### Sheets that contain sulfur compared by electron affinity and band gap

We calculated the electron affinity and band gap of 13 sheets that contain sulfur with MS2, running the calculations in GPAW. The table gathers the results. Before these calculations, the crystal structures had been relaxed with a different method, PBE+D3(BJ).

<table>
<tr><th>crystal</th><th>form</th><th>electron affinity (eV)</th><th>band gap (eV)</th></tr>
<tr><td>GaS</td><td>turned 180°, S over S</td><td>3.84</td><td>2.4</td></tr>
<tr><td>InS</td><td>single layer</td><td>4.39</td><td>2.2</td></tr>
<tr><td>WS2</td><td>single layer</td><td>3.87</td><td>2.0</td></tr>
<tr><td>Al2SeS</td><td>3 layers</td><td>4.09</td><td>1.9</td></tr>
<tr><td>WMoS4</td><td>single layer</td><td>4.16</td><td>1.8</td></tr>
<tr><td>GaSBr</td><td>2 layers</td><td>4.87</td><td>1.8</td></tr>
<tr><td>SnS2</td><td>parallel, S over Sn</td><td>5.27</td><td>1.7</td></tr>
<tr><td>PtS2</td><td>parallel, S over Pt</td><td>4.65</td><td>1.4</td></tr>
<tr><td>HfS2</td><td>2 layers</td><td>5.23</td><td>1.4</td></tr>
<tr><td>MoS2</td><td>turned 180°, S over a hollow</td><td>4.35</td><td>1.3</td></tr>
<tr><td>GaInSeS</td><td>4 layers</td><td>4.62</td><td>1.2</td></tr>
<tr><td>HfSeS</td><td>4 layers</td><td>5.34</td><td>0.6</td></tr>
<tr><td>Sb2S3</td><td>2 layers</td><td>5.10</td><td>0.6</td></tr>
</table>

Sort the rows by band gap and the electron affinity mostly drops as you go, so a larger band gap usually means a smaller electron affinity. GaSBr and MoS2 run against this tendency. GaSBr has the larger band gap of the two (1.8 eV and 1.3 eV), while its electron affinity is larger (4.87 eV and 4.35 eV).